Crystals that contain oxygen: calculated volume per atom and shear modulus

This table gathers calculated values of the volume per atom and shear modulus for 10 crystals that contain oxygen. All of them come from rigid-ion Morse calculations run in LAMMPS.

\begin{tabular}{lrrr}
\hline
crystal & structure & volume per atom (Å³) & shear modulus (GPa) \\
\hline
Ti2SnO6 & C222 & 20.707 & 12.9 \\
BaSr2TiSn2O9 & P-3m1 & 13.188 & 90.6 \\
MnSnO3 & R3c & 11.808 & 90.3 \\
CaMgCr4O8 & F-43m & 11.428 & 45.2 \\
GeSn3O8 & P2/m & 11.295 & 123.3 \\
Mg2SiSnO6 & Cc & 11.006 & 61.1 \\
Sc3AlO6 & R3 & 10.896 & 103.4 \\
Ti2GeSnO8 & Pmmm & 10.561 & 132.8 \\
Ni4SiGeO8 & F-43m & 9.817 & 97.9 \\
Al2SiO5 & P-1 & 9.086 & 114.3 \\
\hline
\end{tabular}

As a broad tendency, the crystals with a larger volume per atom are the ones with a lower shear modulus, though not in every case. The tendency does not hold for GeSn3O8 and Ni4SiGeO8. Here the crystal with the larger volume per atom is GeSn3O8 (11.295 Å³ against 9.817 Å³), but the shear modulus of GeSn3O8 (123.3 GPa) is higher than that of Ni4SiGeO8 (97.9 GPa). Averaged over the 3 crystals that contain germanium, the shear modulus is 118.0 GPa. For the rest of the table the mean is 74.0 GPa. A similar volume per atom, 11.428 Å³ for CaMgCr4O8 and 11.295 Å³ for GeSn3O8, does not lead to a similar shear modulus here: the values are 45.2 GPa and 123.3 GPa. Of the crystals in the table, Ti2GeSnO8 has the highest shear modulus, at 132.8 GPa, and Ti2SnO6 the lowest shear modulus, at 12.9 GPa.

Some of these crystals exist only on paper, and calculations like these cannot show whether all of them can be made.